Mean nearest-neighbour distance, Poisson's ratio and static permittivity across crystals of space group Pm-3m

Below you'll find 11 crystals of space group Pm-3m with their mean nearest-neighbour distance, Poisson's ratio and static permittivity. These are calculated values. The method was PBEsol, run in Quantum ESPRESSO. Mean atomic mass needs no calculation here. The formula alone gives it.

```
crystal   mean nearest-neighbour distance (Å)  Poisson's ratio  mean atomic mass (u)  static relative permittivity
SrCa3Se4                               2.9804            0.231                  65.5                         12.64
Cs3RbF4                                2.9376            0.312                  70.0                         10.95
Na4H3Cl                                2.5836            0.211                  16.3                         26.21
Sr4TeS3                                3.0789            0.235                  71.8                         14.29
Rb3KF4                                 2.7699            0.284                  46.4                          7.67
KNa3I4                                 3.2918            0.281                  77.0                          8.35
Ba3CdF8                                2.4845            0.362                  56.4                          9.97
Na4BrCl3                               2.8505            0.256                  34.8                          6.55
CsK3F4                                 2.7591            0.290                  40.8                         11.38
ScAl3N4                                2.0935            0.182                  22.7                         33.98
Ca4TeS3                                2.9139            0.227                  48.0                         14.95
```

The Poisson's ratio ranges from 0.182 for ScAl3N4 to 0.362 for Ba3CdF8. Static permittivity and Poisson's ratio mostly move in opposite directions. Where the static permittivity is higher, the Poisson's ratio is usually lower. Against this, Cs3RbF4 has a higher static permittivity than Na4BrCl3 (10.95 against 6.55). Its Poisson's ratio, 0.312, is higher than that of Na4BrCl3, 0.256. Likewise, Ba3CdF8 and Rb3KF4 do not follow it. For static permittivity, Ba3CdF8 comes out at 9.97 and Rb3KF4 at 7.67, so Ba3CdF8 has the higher static permittivity. For Poisson's ratio, Ba3CdF8 gives 0.362 and Rb3KF4 gives 0.284, so the Poisson's ratio of Ba3CdF8 is higher. The 4 crystals that contain fluorine have a mean Poisson's ratio of 0.312. The others average 0.232.